## Densities of states near the Fermi level of crystals that contain selenium

We look at the densities of states near the Fermi level of 12 crystals that contain selenium. The numbers are calculated, not measured. The method is PBE, and the program is Elk. The crystal structures were relaxed beforehand with PBE+D3(BJ). The mean atomic mass follows from the formula, not from the calculations.

```
crystal            mean atomic mass (u)  DOS within 0.2 eV of the Fermi level (states/eV per atom)
TiSnSe4 (P-3m1)                      80                                                      0.203
GeSe2 (CdI2 type)                    77                                                      0.283
TiSe2 (CdI2 type)                    69                                                      0.315
PtTeSe (P3m1)                       134                                                      0.335
TaWSe2S2 (P3m1)                      98                                                      0.430
NbWSe2S2 (P3m1)                      83                                                      0.464
ReMoSe2S2 (P3m1)                     84                                                      0.472
ReSeS (P-3m1)                        99                                                      0.633
ReSeS (R3m)                          99                                                      0.683
TaSe2 (P6_3/mmc)                    113                                                      0.815
NbSeS (P-3m1)                        68                                                      0.887
NbSe2 (P6_3/mmc)                     84                                                      0.918
```

For these crystals, the density of states near the Fermi level and the mean atomic mass appear unrelated. The density of states near the Fermi level is highest for NbSe2 (0.918 states/eV per atom). It is lowest for TiSnSe4 (0.203 states/eV per atom).